Table of change in volume per atom, distance to the site's neighbours and substitution energy for cadmium-doped crystals

Below are the change in volume per atom, distance to the site's neighbours and substitution energy of 12 cadmium-doped crystals. All values come from calculations with PBEsol in VASP 6.6.1.

```
crystal	crystal structure	defect	change in volume (%)	mean distance to neighbours (Å)	substitution energy (eV)
Li2AlGaO4	C2/m	Cd-doped, cell of 32 atoms	3.505	2.172	4.82
LiAg3O2	Ibam	Cd-doped, cell of 24 atoms	5.032	2.252	2.50
Au2P3	C2/m	Cd-doped, cell of 30 atoms	1.030	2.471	0.59
Al2AsP	Cm	Cd-doped, −3.6% biaxial strain in the (11-20) plane, cell of 36 atoms	0.950	2.513	1.79
LiTlNi2	P6_3/mmc	Cd-doped, cell of 24 atoms	2.561	2.559	0.46
CuPd	CsCl type	Cd-doped, cell of 32 atoms	1.790	2.657	-0.52
GaAlSb2	R3m	Cd-doped, cell of 28 atoms	0.792	2.748	0.71
CuAg	R-3m	Cd-doped, cell of 32 atoms	1.701	2.811	-0.37
Pt3Pb	Cu3Au type	Cd-doped, cell of 32 atoms	-0.869	2.838	-0.67
NbAl10W	P312	Cd-doped, cell of 48 atoms	1.015	2.866	1.41
MgAl2Cu	Cmcm	Cd-doped, cell of 32 atoms	0.946	2.888	0.43
HgPd	P4/mmm	Cd-doped, cell of 32 atoms	-0.198	2.891	-0.41
```

The change in volume per atom ranges from −0.869 % for Cd-doped Pt3Pb to 5.032 % for Cd-doped LiAg3O2. As a tendency, a larger change in volume per atom goes with a smaller distance to the site's neighbours. A few crystals may depart from it. Not every pair follows the tendency. Cd-doped CuAg has the larger change in volume per atom (1.701 %, compared with 0.950 % for Cd-doped Al2AsP), yet its distance to the site's neighbours is larger (2.811 Å, compared with 2.513 Å).